### Crystals of space group P-3m1: density of states near the Fermi level, degree of spin polarisation near the Fermi level and maximum atomic spin moment

Below are density of states near the Fermi level, degree of spin polarisation near the Fermi level and maximum atomic spin moment of 9 crystals of space group P-3m1. None of the values is measured. They were computed in SIESTA 5.4.2 with PBE. Mean atomic mass is derived from the formula. It is not an output of the calculations.

```
crystal	mean atomic mass (u)	DOS within 0.2 eV of the Fermi level (states/eV per atom)	degree of spin polarisation (%)	max. spin moment of an atom (μB)
FeNi5	58.22	1.358	75.0	2.628
FeNi2Ir	91.36	1.258	39.7	2.824
FeNi2Pt	92.08	1.161	68.0	2.838
FeCo5	58.42	1.075	71.4	2.550
NiCu3Ir2	105.63	1.052	19.2	0.541
Co2NiCu3	61.20	0.797	61.3	1.660
SrTi2Si2	47.90	0.706	59.0	0.916
VMnP2	41.96	0.702	8.6	2.017
In3Co2Ni	86.84	0.513	11.5	0.854
```

- Sorting by degree of spin polarisation near the Fermi level roughly sorts by density of states near the Fermi level too. The crystals with a higher degree of spin polarisation near the Fermi level mostly show a higher density of states near the Fermi level.
- FeCo5 and FeNi2Ir form an exception. FeCo5 has a higher degree of spin polarisation near the Fermi level (71.4 % against 39.7 %). Its density of states near the Fermi level is lower all the same (1.075 states/eV per atom against 1.258 states/eV per atom).
- For density of states near the Fermi level, FeNi5 leads with 1.358 states/eV per atom. In3Co2Ni comes last with 0.513 states/eV per atom.